# Point defects in crystals that contain lithium: calculated change in volume per atom and substitution energy

The change in volume per atom and substitution energy given here for 11 point defects in crystals that contain lithium were obtained by calculation, with PBE as the method and VASP as the code.

```
crystal,crystal structure,defect,change in volume (%),substitution energy (eV)
LiAg2Sn,Heusler,"Rh-doped, cell of 32 atoms",-1.5,-0.24
Li2Fe2AsP,P4mm,"O-doped, cell of 24 atoms",-2.0,0.06
Li9Al4,C2/m,"Zn-doped, cell of 26 atoms",-0.5,0.12
LiPd2Sn,Heusler,"Au-doped, cell of 32 atoms",0.9,0.62
LiFeP,P4/nmm,"As-doped, cell of 24 atoms",1.2,0.69
LiPSe2,Cc,"As-doped, +2.4% biaxial strain in the (100) plane, cell of 32 atoms",0.3,1.10
LiCuO,I4/mmm,"Cd-doped, cell of 36 atoms",1.8,2.78
LiNbO3,R3c,"Mn-doped, cell of 40 atoms",1.0,2.85
Ba2NaLiH6,Fm-3m,"Pb-doped, cell of 40 atoms",4.4,3.44
CaLi3MnN3,R-3,"Cu-doped, cell of 32 atoms",0.1,3.45
LiPF6,R-3,"Sn-doped, +3% biaxial strain in the (0001) plane, cell of 32 atoms",5.4,4.19
```

In general, a higher substitution energy goes along with a larger change in volume per atom in these crystals, with some exceptions. Not every pair fits the tendency. The substitution energy of Cu-doped CaLi3MnN3 (3.45 eV) is higher than that of As-doped LiFeP (0.69 eV), but the change in volume per atom of Cu-doped CaLi3MnN3, 0.1 %, is smaller than the 1.2 % found for As-doped LiFeP. Looking at the change in volume per atom column, Sn-doped LiPF6 stands at the top with 5.4 %, whereas O-doped Li2Fe2AsP, at -2.0 %, has the smallest change in volume per atom of the table. All defects are treated as neutral, with energies given for atoms exchanged with the pure elements.